We calculated maximum shift of a host atom, defect formation energy and outward shift of the neighbours for 10 point defects in crystals that contain boron. The method was PET-OMat-S and the program was UPET 0.3.1. The results are collected in the table below.

```
crystal    crystal structure                                                              defect  max. shift of a host atom (Å)  defect formation energy (eV)  mean outward shift of neighbours (Å)
FeCoB2                Pmn2_1                                 Co-on-Fe antisite, cell of 32 atoms                           0.04                         -0.01                                -0.011
Fe3CoB4                 Amm2                           B vacancy (site 1 of 3), cell of 23 atoms                           0.05                          1.24                                -0.034
ZrTaB2                  R-3m                                 Zr-on-Ta antisite, cell of 28 atoms                           0.06                          0.77                                 0.063
HfB2                  P6/mmm                                         B vacancy, cell of 23 atoms                           0.07                          1.52                                 0.067
AlB3As2P2                R3m                   Al-on-As antisite (4-fold site), cell of 32 atoms                           0.07                          1.84                                 0.069
W2B                   I4/mcm  W vacancy, −2% biaxial strain in the (001) plane, cell of 23 atoms                           0.13                          2.07                                -0.023
YB6                    Pm-3m                                         B vacancy, cell of 27 atoms                           0.14                          2.68                                -0.069
B6P                     R-3m                           B vacancy (next to 6 B), cell of 27 atoms                           0.19                          4.03                                 0.041
InBP2                   P3m1                           P vacancy (4-fold site), cell of 35 atoms                           0.40                         -0.54                                 0.404
Al2GaBN4                Fmm2                                  B-on-Ga antisite, cell of 32 atoms                           0.46                         -0.52                                -0.279
```

Of all the crystals here, the B-on-Ga antisite in Al2GaBN4 has the largest maximum shift of a host atom, with 0.46 Å. The smallest maximum shift of a host atom is found for the Co-on-Fe antisite in FeCoB2, with 0.04 Å. We find no clear trend connecting outward shift of the neighbours and maximum shift of a host atom for these crystals. The defects are neutral. Their energies are for atoms exchanged with the pure elements.